Here are 10 films that contain platinum, each with its surface energy, mean nearest-neighbour distance and work function. The numbers come from calculations with PBEsol, run in Quantum ESPRESSO.

| crystal | crystal structure | film | surface energy (J/m²) | mean nearest-neighbour distance (Å) | work function (eV) |
|---|---|---|---|---|---|
| PtO(101) | P4_2/mmc | 10.7 Å | 1.007 | 2.002 | 5.7 |
| Ti2AuPt(110) | P4/mmm | 4.0 Å | 1.992 | 2.626 | 4.2 |
| In2Pt3(0001) | P6_3/mmc | 13.7 Å | 1.200 | 2.715 | 4.9 |
| ZrPtSi(001) | Pnma | 7.5 Å | 2.554 | 2.549 | 4.0 |
| PtTeSe(11-20) | P3m1 | 7.8 Å | 1.005 | 2.512 | 5.1 |
| PdPtSi2(100) | Pmn2_1 | 3.6 Å | 1.442 | 2.407 | 4.9 |
| Al4Ni3Pt(100) | Cmmm | 5.8 Å | 2.286 | 2.422 | 4.2 |
| Zr4ZnPt(100) | C2/m | 10.9 Å | 2.180 | 2.774 | 3.9 |
| AlPt(110) | CsCl type | 8.7 Å | 1.161 | 2.571 | 4.8 |
| AlPt3(111) | Cu3Au type | 4.5 Å | 1.967 | 2.633 | 5.3 |

The work function spans a range from 3.9 eV for Zr4ZnPt(100) to 5.7 eV for PtO(101). There is a clear tendency here. The surface energy is usually lower when the work function is larger. Compare AlPt3(111) with AlPt(110). The work function is 5.3 eV for AlPt3(111) and 4.8 eV for AlPt(110). The surface energy is 1.967 J/m² for AlPt3(111) and 1.161 J/m² for AlPt(110). So AlPt3(111) has the larger work function but the higher surface energy.